# Calculated estimated Vickers hardness, formation energy and elastic constant C33 of crystals of space group R3m

This table covers 11 crystals of space group R3m. The columns give estimated Vickers hardness, formation energy and elastic constant C33, calculated with MACE-MPA-0 in MACE.

| crystal | estimated Vickers hardness (GPa) | formation energy (eV/atom) | C33 (GPa) |
|---|---|---|---|
| Si6GeSnC6 | 12.36 | 0.094 | 271.3 |
| GaBP2 | 6.96 | -0.116 | 228.8 |
| Si9Ge5 | 6.92 | 0.018 | 159.8 |
| AlGaPN | 6.47 | -0.458 | 195.0 |
| Ga2In3AsN4 | 6.23 | -0.027 | 173.6 |
| Si6GeSn | 5.77 | 0.072 | 139.4 |
| Ge4Sn | 4.45 | 0.037 | 116.9 |
| Ga5SbAs4 | 4.28 | -0.292 | 114.1 |
| AlGa3Sb3As | 3.90 | -0.196 | 100.4 |
| AlInAs2 | 3.80 | -0.334 | 117.3 |
| Ga2In5As7 | 3.31 | -0.254 | 98.4 |

Where the estimated Vickers hardness is higher, the elastic constant C33 is mostly higher too. Ga5SbAs4 and AlInAs2 break the trend. The estimated Vickers hardness is higher for Ga5SbAs4 (4.28 GPa) than for AlInAs2 (3.80 GPa). The elastic constant C33 is lower for Ga5SbAs4 (114.1 GPa) than for AlInAs2 (117.3 GPa).